### Effective electron mass, effective hole mass and mean nearest-neighbour distance for crystals of space group I-42d that contain oxygen

The data set covers 9 crystals of space group I-42d that contain oxygen. Their effective electron mass, effective hole mass and mean nearest-neighbour distance are computed values, from r2SCAN calculations run in VASP 6.6.1.

| crystal | electron mass (mₑ) | hole mass (mₑ) | mean nearest-neighbour distance (Å) |
|---|---|---|---|
| SiO2 | 0.5 | 3.2 | 1.6127 |
| SrGeH2O4 | 0.4 | 3.0 | 1.4514 |
| CaGeH2O4 | 0.4 | 2.8 | 1.4300 |
| Mg2TiO4 | 3.5 | 2.5 | 1.8669 |
| GePbH2O4 | 2.0 | 1.9 | 1.4533 |
| ZnSnO2 | 0.4 | 1.3 | 2.0789 |
| Al2CO | 0.4 | 1.3 | 1.9222 |
| MgCdO2 | 0.3 | 1.0 | 2.0285 |
| NaInO2 | 0.3 | 1.0 | 2.1315 |

- Crystals with a larger effective hole mass generally have a smaller mean nearest-neighbour distance, although the pattern is not without exceptions.
- The trend does not hold for SiO2 and CaGeH2O4. Although SiO2 has the larger effective hole mass of the two (3.2 mₑ versus 2.8 mₑ), its mean nearest-neighbour distance of 1.6127 Å is larger than that of CaGeH2O4 (1.4300 Å).
- NaInO2 has the largest mean nearest-neighbour distance of all entries, at 2.1315 Å. At the other end is CaGeH2O4, with 1.4300 Å.

Not every crystal in this data set has necessarily been made. The calculations do not settle that question, and some entries are purely theoretical.